Consider 14 crystals that contain selenium. For each of them, elastic constant C33, maximum zone-centre phonon frequency without LO shift and elastic constant C44 were calculated with SevenNet-l3i5, using SevenNet, and the results are collected in the table.

```
crystal	C33 (GPa)	max. phonon at Γ, no LO shift (cm⁻¹)	C44 (GPa)
Ti2Se2O (P-6m2)	201	407	27
AlInCu2Se4 (P-3m1)	184	325	5
Zn6Te4SeS (P3)	96	277	16
AlGaIn2Se6 (R3)	92	239	7
GaInSe2 (P4/mmm)	88	144	17
ZnCd5Se3S3 (P3m1)	87	266	13
Cd5HgSe3S3 (P3m1)	79	258	13
ZrMoSe8 (P422)	75	221	15
Hg7SeS6 (R3m)	73	269	12
CdPbSeS (R3m)	65	193	20
Mg6Te4SeS (P3)	57	305	13
CdHg4Te4Se (I-4)	44	145	18
VPbSeO2 (P4/mmm)	44	338	17
Na2AlBSe4 (I-4)	34	598	18
```

Plotted against each other, elastic constant C33 and maximum zone-centre phonon frequency without LO shift would show no clear trend in this table.